### The density, longitudinal speed of sound and minimum optical phonon frequency of crystals that contain phosphorus, as calculated

The following table holds calculated values of the density, longitudinal speed of sound and minimum optical phonon frequency for 11 crystals that contain phosphorus. The calculations were done with PET-OMat-S in UPET 0.3.1.

| crystal | density (g/cm³) | longitudinal speed of sound (km/s) | min. optical phonon at Γ (cm⁻¹) |
|---|---|---|---|
| Al4AsP3 (Amm2) | 2.7 | 7.21 | 82 |
| MnCrGeP (P3m1) | 6.7 | 5.74 | 167 |
| Mg3Cu3P4 (P-43m) | 3.6 | 5.46 | 72 |
| Hf2PN (R-3m) | 11.4 | 5.41 | 110 |
| Ga2InAsP2 (Imm2) | 4.6 | 4.98 | 64 |
| Ga3In2As4P (I-4m2) | 5.0 | 4.44 | 49 |
| La5As4P (Immm) | 5.8 | 4.42 | 61 |
| In3As2P (P3m1) | 5.1 | 4.16 | 40 |
| Mn4P (Pm-3m) | 4.9 | 3.94 | −129 |
| Sr4In2PN (Amm2) | 4.2 | 3.34 | 33 |
| Li2FeP2Te6 (P312) | 5.1 | 2.81 | 37 |

The longitudinal speed of sound is highest for Al4AsP3 (7.21 km/s) and lowest for Li2FeP2Te6 (2.81 km/s). Where the longitudinal speed of sound is higher, the minimum optical phonon frequency is mostly higher too. Against this tendency, Mn4P has a higher longitudinal speed of sound than Li2FeP2Te6 (3.94 km/s against 2.81 km/s) and still a lower minimum optical phonon frequency (−129 cm⁻¹ against 37 cm⁻¹).

A remark on the phonon table: imaginary frequencies are shown as negative numbers. Such a frequency is taken to mean that the structure is not stable as it stands.